The table lists outward shift of the neighbours, defect formation energy and maximum shift of a host atom for 13 point defects in crystals that contain indium. All values were obtained from r2SCAN calculations in the unnamed code.

| crystal | crystal structure | defect | mean outward shift of neighbours (Å) | defect formation energy (eV) | max. shift of a host atom (Å) |
|---|---|---|---|---|---|
| Y2Sc2InN5 | C2/m | N vacancy (next to 2 In, 1 Sc and 3 Y), cell of 29 atoms | 0.054 | 2.93 | 0.13 |
| In4SbAsP2 | Amm2 | In-on-Sb antisite, cell of 32 atoms | 0.003 | 1.52 | 0.27 |
| Ga2In2SbAs3 | R3m | As-on-In antisite (next to 3 As and 1 Sb), cell of 32 atoms | −0.010 | 1.90 | 0.03 |
| In3AsP2 | P3m1 | As-on-In antisite (next to 3 As and 1 P), cell of 24 atoms | −0.014 | 2.10 | 0.02 |
| In7SbAs6 | I-4m2 | As-on-In antisite (site 4 of 4), cell of 28 atoms | −0.021 | 1.76 | 0.06 |
| MgIn7 | Fm-3m | Mg-on-In antisite (next to 12 In), cell of 32 atoms | −0.039 | −0.34 | 0.04 |
| YIn3N4 | Pm-3m | In-on-Y antisite, cell of 32 atoms | −0.043 | 3.64 | 0.04 |
| InBO3 | R-3c | O vacancy, cell of 39 atoms | −0.089 | 5.91 | 0.40 |
| AlGaIn2N4 | P2_1 | N vacancy (next to 1 Ga and 3 In), cell of 31 atoms | −0.099 | 2.06 | 0.20 |
| GaInBAs3 | P3m1 | Ga-on-In antisite, cell of 24 atoms | −0.121 | −0.58 | 0.20 |
| In2AsN | R3m | As vacancy, cell of 51 atoms | −0.201 | 0.11 | 0.47 |
| In2SbAs | P-4m2 | As vacancy, cell of 31 atoms | −0.265 | 2.96 | 0.31 |
| MgIn4HgS8 | F-43m | S vacancy (next to 1 Hg and 3 In), cell of 27 atoms | −0.273 | 1.57 | 1.53 |

With 1.53 Å, the maximum shift of a host atom of the S vacancy in MgIn4HgS8 is the largest in the set. At the other end, the As-on-In antisite in In3AsP2 has 0.02 Å. Crystals with a larger maximum shift of a host atom tend to have a smaller outward shift of the neighbours. This does not hold for the In-on-Sb antisite in In4SbAsP2 and the In-on-Y antisite in YIn3N4: the In-on-Sb antisite in In4SbAsP2 has the larger maximum shift of a host atom (0.27 Å against 0.04 Å), but its outward shift of the neighbours is larger (0.003 Å against −0.043 Å). Here the defects carry no charge, and their energies assume atoms are exchanged with the pure elements.